We calculate density and formation energy for 19 crystals of space group P2_1 with PBE, using GPAW 26.7.0, and list them below.

```
crystal     density (g/cm³)  formation energy (eV/atom)
Ni2TeCS2                5.6                        0.20
PdIrGe2                11.9                       -0.23
Fe2SiGe                 7.3                       -0.26
MnPtSiGe               10.1                       -0.26
NiRuGe2                 9.2                       -0.27
FePtSi2                10.0                       -0.40
NiPdPt2Ge4             10.9                       -0.42
Ru2SiGe                 9.0                       -0.43
Al2NiRu                 6.6                       -0.53
ZrTiSiGe                5.9                       -0.76
ZnTl2I2Cl2              5.1                       -0.95
SiGeN2O                 3.6                       -1.01
ZnTl2ICl3               4.8                       -1.04
ZrTiSe4                 5.6                       -1.09
SiCO4                   2.6                       -1.73
CsPH2O4                 3.0                       -1.81
SiO2                    2.1                       -2.69
CaSnF4                  3.6                       -3.02
ZrTiO4                  5.1                       -3.18
```

Across the table, densities and formation energies mostly rise together. Not every pair follows the rule. The density of NiPdPt2Ge4 is higher than that of Ni2TeCS2, 10.9 g/cm³ against 5.6 g/cm³, yet its formation energy, -0.42 eV/atom, is lower than that of Ni2TeCS2, 0.20 eV/atom. Compare also ZrTiO4 with SiCO4: the higher density belongs to ZrTiO4 at 5.1 g/cm³, against 2.6 g/cm³ for SiCO4, yet ZrTiO4 has the lower formation energy, -3.18 eV/atom against -1.73 eV/atom.

PBE usually gives volumes slightly larger than measured ones, and so densities slightly too low.